The table lists the band gap and mean nearest-neighbour distance of 16 crystals of space group R-3 that contain aluminium, calculated with r2SCAN in VASP 6.6.1. The mean atomic mass follows from the formula alone and was not calculated.

```
crystal     mean atomic mass (u)  band gap (eV)  mean nearest-neighbour distance (Å)
Al2O3                       20.4           6.92                                1.846
LiAlC2O6                    15.4           5.40                                1.437
KAlC2O6                     18.6           5.37                                1.490
Lu2YAlO6                    56.2           4.58                                2.016
AlGa3O6                     33.2           4.15                                1.903
AlInO3                      38.0           3.32                                1.935
AlIn3O6                     46.7           2.37                                2.031
AlInS3                      47.6           2.04                                2.429
AlInSe3                     75.7           0.66                                2.572
Sc2AlRuO6                   31.4           0.59                                1.947
TaNbAl10                    45.3           0.00                                2.734
La2AlRuO6                   50.2           0.00                                2.017
Zr3Hf3AlGe                 113.6           0.00                                2.801
NbAl10Mo                    38.2           0.00                                2.710
TiTaAl10                    41.6           0.00                                2.739
TiNbAl10                    34.2           0.00                                2.736
```

Across the table, mean nearest-neighbour distance and band gap tend to run in opposite directions: crystals with a larger mean nearest-neighbour distance mostly have a smaller band gap. AlIn3O6 and Sc2AlRuO6 depart from this tendency. AlIn3O6 has the larger mean nearest-neighbour distance (2.031 Å against 1.947 Å), yet its band gap (2.37 eV) is larger than that of Sc2AlRuO6 (0.59 eV). For Lu2YAlO6 and La2AlRuO6, the mean nearest-neighbour distance is almost the same (2.016 Å versus 2.017 Å), whereas the band gap differs distinctly (4.58 eV versus 0.00 eV). Separating the 9 crystals that contain oxygen from the others gives mean band gap values of 3.63 eV and 0.39 eV, respectively.